Gap between filled and empty levels, maximum shift of a host atom and outward shift of the neighbours for a set of point defects in crystals that contain zinc

Calculated gap between filled and empty levels, maximum shift of a host atom and outward shift of the neighbours are given for 9 point defects in crystals that contain zinc. The calculations used PBEsol and were run in Quantum ESPRESSO 7.5.

```
crystal    crystal structure                                                                  defect  gap between filled and empty levels (eV)  max. shift of a host atom (Å)  mean outward shift of neighbours (Å)
Mn3Zn2O8              P6_3mc                              O vacancy (next to 3 Mn), cell of 25 atoms                                      0.37                          0.042                                  0.00
ZnO              zinc blende                                             O vacancy, cell of 31 atoms                                      1.85                          0.217                                 −0.22
MgZn2O3                 P3m1                       Zn-on-Mg antisite (site 1 of 2), cell of 36 atoms                                      1.13                          0.021                                  0.01
NaZnAs                P4/nmm  Zn vacancy, +2.25% biaxial strain in the (001) plane, cell of 23 atoms                                      0.00                          0.113                                  0.00
Mg2ZnCdO4             P4/mmm                                            Mg vacancy, cell of 31 atoms                                      0.00                          0.180                                  0.17
Zn4Te2SeS              P-42m                                            Se vacancy, cell of 31 atoms                                      1.46                          0.728                                 −0.01
MgZnO2                  R-3m     O vacancy, −3% biaxial strain in the (0001) plane, cell of 27 atoms                                      2.68                          0.231                                 −0.08
ZnGeN2                   R3m                     N vacancy (next to 3 Ge and 1 Zn), cell of 27 atoms                                      0.00                          0.079                                 −0.04
ZnS              zinc blende                                             S vacancy, cell of 31 atoms                                      2.25                          0.337                                 −0.34
```

In general, the outward shift of the neighbours is smaller where the gap between filled and empty levels is larger. The relation is a tendency, not a rule. A counterexample is the Zn-on-Mg antisite in MgZn2O3 against the N vacancy in ZnGeN2: its gap between filled and empty levels is larger (1.13 eV against 0.00 eV), but its outward shift of the neighbours of 0.01 Å is larger than the −0.04 Å of the N vacancy in ZnGeN2.